## Table of band gap and ionisation energy for films with (11-20) faces

The band gap and ionisation energy given here for 13 films with (11-20) faces come from PBEsol calculations in SIESTA 5.4.2. Before these calculations, each structure was relaxed with LDA.

| crystal | crystal structure | film | band gap (eV) | ionisation energy (eV) |
|---|---|---|---|---|
| LiNbO3(11-20) | R3c | 5.1 Å | 3.512 | 6.56 |
| Zn5TeSe4(11-20) | R3m | 4.0 Å | 2.932 | 5.78 |
| KScO2(11-20) | R-3m | 4.8 Å | 2.673 | 3.37 |
| NaNbO3(11-20) | R3c | 10.8 Å | 2.521 | 6.35 |
| ScInO3(11-20) | R-3 | 10.7 Å | 2.380 | 6.41 |
| In3AsP2(11-20) | P3m1 | 4.2 Å | 1.718 | 5.24 |
| GaP(11-20) | wurtzite | 7.6 Å | 1.712 | 5.47 |
| In4As3N(11-20) | R3m | 4.1 Å | 1.696 | 5.18 |
| BaCa2Sb2(11-20) | P-3m1 | 10.2 Å | 1.411 | 3.35 |
| CdHgTeSe(11-20) | P3m1 | 8.8 Å | 1.342 | 5.37 |
| CdPbTe2(11-20) | R-3m | 4.4 Å | 1.049 | 4.85 |
| GaAuTe2(11-20) | P3m1 | 8.8 Å | 0.875 | 4.94 |
| Y2ScInN4(11-20) | R-3m | 8.3 Å | 0.618 | 3.11 |

Where the ionisation energy is higher, the band gap is mostly larger as well. Against this, CdHgTeSe(11-20) has a higher ionisation energy than KScO2(11-20) (5.37 eV against 3.37 eV) but a smaller band gap (1.342 eV against 2.673 eV).